**Computed defect formation energy, maximum gap near the Fermi level and outward shift of the neighbours for point defects in crystals that contain selenium**

For 10 point defects in crystals that contain selenium, we calculated the defect formation energy, maximum gap near the Fermi level and outward shift of the neighbours with PBE+D3(BJ) in Quantum ESPRESSO 7.5, and the results are collected in the table below.

```
crystal    crystal structure                                                                  defect  defect formation energy (eV)  max. gap near the Fermi level (eV)  mean outward shift of neighbours (Å)
Sb2Se3                  R-3m                              Se vacancy (3-fold site), cell of 34 atoms                          1.63                                0.23                                 -0.13
InSe                P6_3/mmc  Se vacancy, +1.5% biaxial strain in the (0001) plane, cell of 31 atoms                          1.52                                0.32                                 -0.26
SiSe2                 P2_1/c                              Si vacancy (site 1 of 2), cell of 23 atoms                          2.32                                1.71                                 -0.45
Al4TeSe2S               P3m1                                             S vacancy, cell of 31 atoms                          4.11                                0.34                                 -0.21
BiSeBr                  Pnma                                            Bi vacancy, cell of 23 atoms                          2.91                                0.79                                 -0.35
Se                    P3_221                                            Se vacancy, cell of 26 atoms                          1.41                                0.24                                 -0.22
SnSeS                   P3m1                               S vacancy (site 2 of 4), cell of 35 atoms                          1.41                                0.39                                  0.06
In2SeS                   R3m                                      Se-on-S antisite, cell of 28 atoms                          0.22                                0.46                                  0.04
GaIn3Se4                P3m1                              Se vacancy (site 3 of 4), cell of 31 atoms                          2.15                                0.40                                 -0.28
GaIn3Se3S               P3m1                                     In-on-Ga antisite, cell of 32 atoms                          0.09                                0.43                                  0.13
```

The outward shift of the neighbours ranges from -0.45 Å for the Si vacancy in SiSe2 to 0.13 Å for the In-on-Ga antisite in GaIn3Se3S. With few exceptions, the defect formation energy is lower where the outward shift of the neighbours is larger.

For the S vacancy in Al4TeSe2S and the Se vacancy in GaIn3Se4, the trend does not hold: the outward shift of the neighbours is -0.21 Å for the S vacancy in Al4TeSe2S and -0.28 Å for the Se vacancy in GaIn3Se4, whereas the defect formation energy is 4.11 eV and 2.15 eV, respectively, so the defect formation energy of the S vacancy in Al4TeSe2S is higher. Of the crystals in the table, 4 contain sulfur. Their mean outward shift of the neighbours is 0.01 Å, whereas that of the others is -0.28 Å. The defects are neutral, and their energies refer to atoms exchanged with the pure elements.